How crystals of space group P3m1 differ in transverse speed of sound and volume per atom

None of the values below were measured. The transverse speed of sound and volume per atom of these 9 crystals of space group P3m1 were calculated with SevenNet-l3i5+D3(BJ) in SevenNet.

```
crystal      transverse speed of sound (km/s)  volume per atom (Å³)
Al4As3P                                 3.060                  22.0
AlIn2P3                                 2.867                  23.6
Al4SbAs3                                2.611                  24.3
LuYO3                                   2.326                  13.0
CaLiGaAs2                               2.301                  20.5
Mg3Cd3Se5S                              1.820                  26.8
ZnCdSe2                                 1.605                  25.7
AlIn2Sb3                                1.589                  33.0
BeCd3Te2Se2                             1.527                  28.4
```

Where the transverse speed of sound is higher, the volume per atom is mostly smaller. Al4As3P and LuYO3 go against this tendency. Al4As3P has the higher transverse speed of sound (3.060 km/s against 2.326 km/s), yet its volume per atom is larger than that of LuYO3: 22.0 Å³ compared with 13.0 Å³.

A further case is AlIn2P3 set beside CaLiGaAs2. Here the higher transverse speed of sound belongs to AlIn2P3, 2.867 km/s against 2.301 km/s, yet AlIn2P3 comes out with a volume per atom of 23.6 Å³, which is larger than the 20.5 Å³ of CaLiGaAs2. Looking at volume per atom alone, AlIn2Sb3 leads with 33.0 Å³, and LuYO3 trails with 13.0 Å³.